The following table gives density of states near the Fermi level and work function for 13 films that contain titanium. Each value is a calculated one. The method is rSCAN, and the program is GPAW. The geometries come from an earlier relaxation with PBEsol.

```
crystal	crystal structure	film	DOS within 0.2 eV of the Fermi level (states/eV per atom)	work function (eV)
Zr5Ti3Nb2(100)	–	8 Å, Nb at the surface	1.19	3.5
ZrTi(100)	–	8 Å, Ti at the surface	1.04	3.3
TiTaCo2Si2(100)	Pmn2_1	7.3 Å	0.99	4.7
TiRu2WGe2(001)	–	12 Å, W at the surface	0.75	4.2
Ti2Ge2BiSb(100)	–	7 Å, Bi at the surface	0.70	4.2
TiGeSb(100)	–	7 Å, Sb at the surface	0.68	4.3
TiAl4Ni(010)	Amm2	5.9 Å	0.64	4.3
HfTiSi2(100)	Pmn2_1	3.7 Å	0.59	4.3
TiSiGe(110)	F222	8.4 Å	0.51	4.1
TiRuGe(001)	–	12 Å, Ti at the surface	0.42	4.0
TiNbC2(11-20)	R-3m	9.3 Å	0.34	3.9
TiC(110)	rock salt	9.1 Å	0.33	3.9
TiSi2(001)	Cmcm	8.9 Å	0.31	4.6
```

TiTaCo2Si2(100) has the largest work function in the table, 4.7 eV. ZrTi(100) has the smallest, 3.3 eV. There is no clear trend between the work function and the density of states near the Fermi level among these crystals. A mean work function of 4.4 eV holds for the 4 crystals that contain silicon. The other crystals have a mean work function of 4.0 eV.